Each row is one of 7 crystals of space group Pm that contain silicon. The columns give the mean nearest-neighbour distance and formation energy. These were calculated in VASP with r2SCAN.

```
crystal        mean nearest-neighbour distance (Å)  formation energy (eV/atom)
Si2Ge5C5                                      1.89                        0.46
Si4GeSn2C5                                    1.99                        0.18
CoNi3Si3Ge                                    2.27                       -0.40
Ti3PtSi4                                      2.46                       -0.60
HfPt7Si8                                      2.44                       -0.64
Ti2TaPd3Si2Ge                                 2.51                       -0.71
Zr3Hf5Si8                                     2.58                       -0.90
```

The formation energy is highest for Si2Ge5C5 (0.46 eV/atom) and lowest for Zr3Hf5Si8 (-0.90 eV/atom). Crystals with a larger mean nearest-neighbour distance mostly have a lower formation energy. One exception is Ti3PtSi4. It has a larger mean nearest-neighbour distance than HfPt7Si8 (2.46 Å against 2.44 Å), but a higher formation energy (-0.60 eV/atom against -0.64 eV/atom). Among the crystals, 4 contain germanium. On average, their formation energy is -0.12 eV/atom. The remaining crystals average -0.71 eV/atom.